## Degree of spin polarisation near the Fermi level, density of states near the Fermi level and maximum atomic spin moment of crystals of space group Cmmm

The table holds calculated degree of spin polarisation near the Fermi level, density of states near the Fermi level and maximum atomic spin moment for 14 crystals of space group Cmmm. The method was r2SCAN, and the program was VASP. The crystal structures were relaxed beforehand with PBE.

| crystal | degree of spin polarisation (%) | DOS within 0.2 eV of the Fermi level (states/eV per atom) | max. spin moment of an atom (μB) |
|---|---|---|---|
| TiTaO4 | 74.8 | 0.5 | 0.6 |
| TaRuO4 | 74.1 | 0.3 | 0.9 |
| TiVO4 | 100.0 | 0.4 | 1.0 |
| TaNiO4 | 26.5 | 0.3 | 1.1 |
| Al2CoCuRu2 | 30.8 | 0.7 | 1.7 |
| Co2NiPt | 62.5 | 0.8 | 2.0 |
| CoAg | 58.0 | 0.6 | 2.1 |
| MnRuO4 | 14.2 | 0.6 | 2.8 |
| FeCo | 49.0 | 0.5 | 2.8 |
| FeCo2Ni | 68.4 | 0.8 | 2.9 |
| Fe7Pd | 62.2 | 0.7 | 2.9 |
| MnPtO4 | 30.6 | 0.2 | 2.9 |
| VMnO4 | 100.0 | 0.3 | 3.1 |
| Fe3Co2Pt | 59.0 | 0.7 | 3.1 |

Split the table in two. The 3 crystals that contain ruthenium have a mean degree of spin polarisation near the Fermi level of 39.7 %. The rest have 62.8 %. Sort the crystals by maximum atomic spin moment. The degree of spin polarisation near the Fermi level then rises and falls without a clear trend.